Here are maximum gap near the Fermi level, change in volume per atom and distance to the site's neighbours for 19 point defects in crystals that contain oxygen. Every value was calculated with PBE, using Quantum ESPRESSO 7.5.

```
crystal     crystal structure                      defect  max. gap near the Fermi level (eV)  change in volume (%)  mean distance to neighbours (Å)
Li5TaO5                  C2/m                       10% F                               3.929                   1.4                           2.1994
Rb2Sn2O3                 R-3m  Ba-doped, cell of 28 atoms                               0.977                  -3.6                           2.9492
NaBiO3                    R-3  Hg-doped, cell of 30 atoms                               0.399                   1.2                           2.4578
Ba2ZrTiO6               Fm-3m  Ta-doped, cell of 40 atoms                               2.506                   1.2                           2.0093
AlIn3O6                    R3  Pb-doped, cell of 40 atoms                               0.884                   1.2                           2.3392
HfVO4                  Pmn2_1   W-doped, cell of 24 atoms                               1.218                   2.5                           1.9457
ZrHfGe2O8                 I-4  Si-doped, cell of 24 atoms                               3.971                  -1.5                           1.6802
SrZrO3       cubic perovskite  In-doped, cell of 40 atoms                               3.431                   0.6                           2.1311
SiGe2PbO8                  C2                     12.5% N                               1.764                   1.6                           1.8991
BaSrHfTiO6              F-43m   F-doped, cell of 40 atoms                               2.581                   0.7                           2.1609
HfTiGe2O8               I-4m2  Sb-doped, cell of 24 atoms                               0.985                   5.6                           2.0039
BaTiO3                    R3m  Hf-doped, cell of 35 atoms                               2.601                   1.4                           2.0442
SrTiO3                   P4mm  Ca-doped, cell of 30 atoms                               1.959                  -0.1                           2.7890
AlInO3                   Imma                     8.33% N                               0.987                   1.4                           2.0620
SiO2                   rutile                    12.5% Al                               5.110                   1.8                           1.8748
PbTiO3                   P4mm                     5.56% N                               1.656                  -0.9                           1.8245
Ba2LaNbO6                C2/m                     16.7% F                               3.160                   2.9                           2.3599
In2O3                    R-3c                      25% Ga                               1.217                  -6.4                           2.0543
Na2ScPCO7              P2_1/m  Ge-doped, cell of 48 atoms                               4.528                   0.6                           1.7675
```

Of all entries, Sb-doped HfTiGe2O8 shows the largest change in volume per atom, 5.6 %, and In2O3 with 25% Ga the smallest, -6.4 %. There's no obvious connection between change in volume per atom and distance to the site's neighbours in these numbers. Mean change in volume per atom: -1.3 % for the 3 crystals that contain indium, 1.0 % for all the others.